This table gives band gap and formation energy for 10 crystals of space group I-42d. Calculations done in VASP 6.6.1 at the r2SCAN level. Mean atomic mass is not a calculated result. It follows from the formula.

\begin{tabular}{lrrr}
\hline
crystal & band gap (eV) & formation energy (eV/atom) & mean atomic mass (u) \\
\hline
CdGeN2 & 1.21 & -0.1194 & 53.26 \\
CaGeH2O4 & 4.98 & -1.9906 & 22.34 \\
CdGeP2 & 1.24 & -0.1621 & 61.75 \\
CdSiBi2 & 0.00 & 0.2024 & 139.61 \\
ScInN2 & 2.24 & -0.9909 & 46.95 \\
GaAgSe2 & 0.81 & -0.5404 & 83.88 \\
MgCN2 & 4.64 & -0.7286 & 16.08 \\
TiZnN2 & 1.98 & -1.0878 & 35.32 \\
AgBO2 & 1.68 & -1.5820 & 37.67 \\
InSn3 & 0.00 & 0.0856 & 117.74 \\
\hline
\end{tabular}

Where the band gap is larger, the mean atomic mass is mostly lower. CaGeH2O4 is an exception with respect to MgCN2. Its band gap is larger (4.98 eV against 4.64 eV), but its mean atomic mass is higher (22.34 u against 16.08 u).